### Mean nearest-neighbour distance and minimum direct gap of crystals that contain thorium from calculation

For 12 crystals that contain thorium, we calculated the mean nearest-neighbour distance and minimum direct gap with r2SCAN, using VASP. The results are given below.

| crystal | structure | mean nearest-neighbour distance (Å) | minimum direct gap (eV) |
|---|---|---|---|
| ThNiSn | half-Heusler | 2.84 | 0.52 |
| ThPdSn | half-Heusler | 2.94 | 0.68 |
| ThHfSi2O8 | I-4m2 | 1.74 | 5.49 |
| ThO2 | fluorite | 2.43 | 5.00 |
| ThGeO4 | I4_1/amd | 1.86 | 4.84 |
| ThPtSn | half-Heusler | 2.94 | 0.88 |
| ThSiO4 | I4_1/amd | 1.76 | 5.69 |
| ThCN | C2/m | 2.00 | 2.13 |
| ThSeO | P4/nmm | 2.65 | 1.23 |
| ThSO | P4/nmm | 2.60 | 1.53 |
| ThTi2O6 | C2/m | 1.94 | 3.71 |
| Th2ZrO6 | P-3m1 | 2.29 | 4.35 |

Crystals with a larger minimum direct gap tend to have a smaller mean nearest-neighbour distance. The trend does not hold for ThO2 and ThTi2O6. Although the minimum direct gap of ThO2 is larger (5.00 eV compared with 3.71 eV), its mean nearest-neighbour distance is larger, at 2.43 Å against 1.94 Å. The mean minimum direct gap is 0.69 eV among the 3 crystals that contain tin and 3.77 eV among the rest.